Electron affinity, minimum direct gap and surface energy of films with (010) faces that contain tellurium

This table collects electron affinity, minimum direct gap and surface energy for 10 films with (010) faces that contain tellurium, each calculated with r2SCAN in GPAW 26.7.0.

```
crystal           crystal structure    film  electron affinity (eV)  minimum direct gap (eV)  surface energy (J/m²)
BeCd4Te3Se2(010)                 Cm   8.7 Å                    3.78                     2.01                  0.283
MgCd2Te2Se(010)                  Cm  11.2 Å                    3.74                     2.13                  0.330
Zn5Te4Se(010)                    Cm   8.5 Å                    3.22                     2.32                  0.316
Ge2BiSbTe5(010)                  Cm   9.1 Å                    4.51                     0.20                  0.200
Pb3TeSe2(010)                  C2/c  19.8 Å                    4.19                     0.62                  0.351
GeSnTe2(010)                     Cm   8.6 Å                    3.99                     0.97                  0.229
Cd3Te2Se(010)                  Imm2  13.5 Å                    4.12                     1.50                  0.267
PbTe(010)                 NiAs type  11.6 Å                    4.21                     0.63                  0.305
ZnHg2Te3(010)                  Imm2  13.8 Å                    4.22                     0.97                  0.165
GeSnSb2Te5(010)                  Cm   6.2 Å                    3.69                     0.99                  0.108
```

Of all entries, Pb3TeSe2(010) has the highest surface energy (0.351 J/m²) and GeSnSb2Te5(010) the lowest (0.108 J/m²). In this table, minimum direct gap and surface energy show no clear relation. A mean surface energy of 0.179 J/m² holds for the 3 crystals that contain germanium, against 0.288 J/m² for the rest.